The table below lists the shear modulus and lattice parameter a of 13 crystals of space group I-4, all calculated with PBEsol in SIESTA.

| crystal | shear modulus (GPa) | a (Å) |
|---|---|---|
| TiSnS4 | 11.05 | 5.406 |
| LiAgB2S4 | 34.59 | 5.408 |
| InPS4 | 13.81 | 5.565 |
| ZnInCdCuS4 | 24.04 | 5.570 |
| GeSnS4 | 10.94 | 5.614 |
| Ga4SiGeSe2 | 31.95 | 5.733 |
| Mg2SiGeP4 | 30.27 | 5.784 |
| Ga2CuAgSe4 | 19.18 | 5.797 |
| LiGa2AgSe4 | 15.94 | 5.931 |
| Mg2SiSnAs4 | 23.73 | 6.021 |
| Cd4TeSeS2 | 14.21 | 6.048 |
| AlGaAg2Te4 | 15.68 | 6.297 |
| BiPS4 | 13.24 | 6.386 |

At the top of the range for shear modulus stood LiAgB2S4 with 34.59 GPa, and at the bottom stood GeSnS4 with 10.94 GPa. Across these crystals, the lattice parameter a showed no clear dependence on the shear modulus.